Ionisation energy, minimum direct gap and electron affinity: results for films with (11-20) faces

Here are the calculated ionisation energy, minimum direct gap and electron affinity of 7 films with (11-20) faces. Method: r2SCAN, run in GPAW 26.7.0. The structures were relaxed beforehand with PBE.

```
crystal           crystal structure             film  ionisation energy (eV)  minimum direct gap (eV)  electron affinity (eV)
Mg3TeSeS(11-20)                P3m1            6.4 Å                   5.853                    2.909                    2.98
SiGe(11-20)                wurtzite  3.9 Å, H-capped                   5.711                    3.531                    2.43
Zn2SeS(11-20)                  P3m1            7.9 Å                   6.319                    2.842                    3.48
MgCdTe2(11-20)                 P3m1            7.0 Å                   5.900                    2.557                    3.34
Pb2SeS(11-20)                  R-3m            8.6 Å                   4.942                    1.598                    3.37
AlGa2As2P(11-20)               P3m1            6.0 Å                   5.529                    0.869                    4.87
LiCuCl2(11-20)                 P3m1            7.8 Å                   5.441                    2.763                    2.68
```

In minimum direct gap, AlGa2As2P(11-20) sits at the bottom with 0.869 eV. SiGe(11-20) sits at the top with 3.531 eV. A larger minimum direct gap tends to go with a smaller electron affinity. Zn2SeS(11-20) and MgCdTe2(11-20) break the trend. With 2.842 eV, the minimum direct gap of Zn2SeS(11-20) is larger than the 2.557 eV of MgCdTe2(11-20). The electron affinity of Zn2SeS(11-20) is larger, though: 3.48 eV against 3.34 eV.